The table gives maximum shift of a host atom, defect formation energy and outward shift of the neighbours for 11 indium vacancies in crystals that contain arsenic, calculated with MACE-MPA-0 in MACE.

<table>
<tr><th>crystal</th><th>crystal structure</th><th>defect</th><th>max. shift of a host atom (Å)</th><th>defect formation energy (eV)</th><th>mean outward shift of neighbours (Å)</th></tr>
<tr><td>In3SbAsN</td><td>P3m1</td><td>In vacancy (next to 1 As and 3 Sb), cell of 23 atoms</td><td>0.55</td><td>0.504</td><td>-0.49</td></tr>
<tr><td>AlGa2In3As6</td><td>P3m1</td><td>In vacancy (site 3 of 3), cell of 35 atoms</td><td>0.47</td><td>2.414</td><td>-0.40</td></tr>
<tr><td>In4As3P</td><td>R3m</td><td>In vacancy (site 3 of 4), cell of 31 atoms</td><td>0.36</td><td>2.653</td><td>-0.19</td></tr>
<tr><td>In2AsP</td><td>Cm</td><td>In vacancy (site 5 of 6), cell of 23 atoms</td><td>0.36</td><td>2.631</td><td>-0.24</td></tr>
<tr><td>Ga2In2AsP3</td><td>R3m</td><td>In vacancy (next to 1 As and 3 P), cell of 31 atoms</td><td>0.33</td><td>2.174</td><td>-0.28</td></tr>
<tr><td>In5SbAs3P</td><td>Cm</td><td>In vacancy (site 4 of 5), cell of 29 atoms</td><td>0.48</td><td>1.555</td><td>-0.31</td></tr>
<tr><td>AlInAs2</td><td>P-4m2</td><td>In vacancy, −2.4% biaxial strain in the (001) plane, cell of 31 atoms</td><td>0.46</td><td>1.763</td><td>-0.39</td></tr>
<tr><td>GaIn3Sb2As2</td><td>R3m</td><td>In vacancy (next to 3 As and 1 Sb), cell of 31 atoms</td><td>0.39</td><td>1.594</td><td>-0.28</td></tr>
<tr><td>GaIn2As3</td><td>Cm</td><td>In vacancy (site 3 of 4), cell of 35 atoms</td><td>0.37</td><td>2.020</td><td>-0.33</td></tr>
<tr><td>GaIn4Sb3As2</td><td>Cm</td><td>In vacancy (site 4 of 4), cell of 29 atoms</td><td>0.51</td><td>1.077</td><td>-0.42</td></tr>
<tr><td>GaIn3As4</td><td>P-43m</td><td>In vacancy, cell of 31 atoms</td><td>0.30</td><td>1.873</td><td>-0.29</td></tr>
</table>

At the ends of the maximum shift of a host atom range stand the In vacancy in GaIn3As4, with 0.30 Å, and the In vacancy in In3SbAsN, with 0.55 Å. Broadly, outward shift of the neighbours falls as maximum shift of a host atom rises. The In vacancy in In4As3P and the In vacancy in GaIn3As4 go against this tendency. The maximum shift of a host atom of the In vacancy in In4As3P is 0.36 Å and that of the In vacancy in GaIn3As4 is 0.30 Å, but the outward shift of the neighbours of the In vacancy in In4As3P, -0.19 Å, is larger than that of the In vacancy in GaIn3As4, -0.29 Å. The In vacancy in In5SbAs3P and the In vacancy in AlInAs2 are also an exception: the In vacancy in In5SbAs3P has the larger maximum shift of a host atom (0.48 Å against 0.46 Å), yet its outward shift of the neighbours is larger (-0.31 Å against -0.39 Å). Split by whether they contain antimony, the crystals give mean maximum shifts of a host atom of 0.48 Å for the 4 that do and 0.38 Å for the others.